Table of elastic constant C12 and density of states at the Fermi level for elemental crystals

The following table holds calculated values. It gives the elastic constant C12 and density of states at the Fermi level for 10 elemental crystals. The calculations used PBE in VASP.

<table>
<tr><th>crystal</th><th>structure</th><th>C12 (GPa)</th><th>DOS at the Fermi level (states/eV per atom)</th></tr>
<tr><td>Pd</td><td>fcc</td><td>152.13</td><td>2.58</td></tr>
<tr><td>Ni</td><td>fcc</td><td>156.07</td><td>1.72</td></tr>
<tr><td>Mn</td><td>fcc</td><td>230.73</td><td>1.53</td></tr>
<tr><td>Te</td><td>Pm-3m</td><td>29.42</td><td>0.57</td></tr>
<tr><td>Pb</td><td>fcc</td><td>35.12</td><td>0.53</td></tr>
<tr><td>Cu</td><td>fcc</td><td>121.98</td><td>0.31</td></tr>
<tr><td>Au</td><td>fcc</td><td>132.87</td><td>0.29</td></tr>
<tr><td>Ag</td><td>fcc</td><td>80.88</td><td>0.28</td></tr>
<tr><td>Sn</td><td>diamond</td><td>26.18</td><td>0.08</td></tr>
<tr><td>Sn</td><td>P6_3/mmc</td><td>24.10</td><td>0.04</td></tr>
</table>

The elastic constant C12 ranges from 24.10 GPa for Sn (P6_3/mmc) to 230.73 GPa for Mn. Crystals with a higher elastic constant C12 mostly have a higher density of states at the Fermi level as well. Compare Au with Te. The elastic constant C12 is higher for Au (132.87 GPa against 29.42 GPa). The density of states at the Fermi level is lower for Au (0.29 states/eV per atom against 0.57 states/eV per atom). This runs against the tendency. Another counterexample involves Mn and Pd. Of the two, Mn has the higher elastic constant C12: 230.73 GPa, while Pd has 152.13 GPa. Still, Mn has a density of states at the Fermi level of 1.53 states/eV per atom, which is lower than the 2.58 states/eV per atom of Pd.